# Crystals of space group I-4m2: band gaps

The table lists the band gaps of 9 crystals of space group I-4m2, calculated with r2SCAN in VASP. All structures used here had first been relaxed with LDA. The column for mean atomic mass follows from the formula of each crystal and does not depend on the calculations.

```
crystal   mean atomic mass (u)  band gap (eV)
GeBi2Te4                143.00            0.0
Sc2Te2Se                 84.82            0.0
LuTaO4                   69.99            3.2
NbWO4                    56.79            0.0
Sc2SeS2                  46.60            0.7
CsGaF4                   46.44            6.7
RbGaF4                   38.53            6.5
TaNbB2O8                 35.29            3.5
KGaF4                    30.80            6.3
```

The mean atomic mass and the band gap tend to move in opposite directions: a higher mean atomic mass usually goes with a smaller band gap. The tendency does not hold for CsGaF4 and TaNbB2O8. Although the mean atomic mass of CsGaF4 is higher (46.44 u against 35.29 u), its band gap is larger (6.7 eV against 3.5 eV). Sc2SeS2 and CsGaF4 have nearly the same mean atomic mass (46.60 u and 46.44 u) but clearly different band gaps (0.7 eV and 6.7 eV). The band gap increases at every step in the series KGaF4 6.3 eV, RbGaF4 6.5 eV, CsGaF4 6.7 eV, where one element is replaced by the next one down its group. For the 3 crystals that contain gallium, the mean band gap comes to 6.5 eV. The remaining crystals have a mean of 1.2 eV.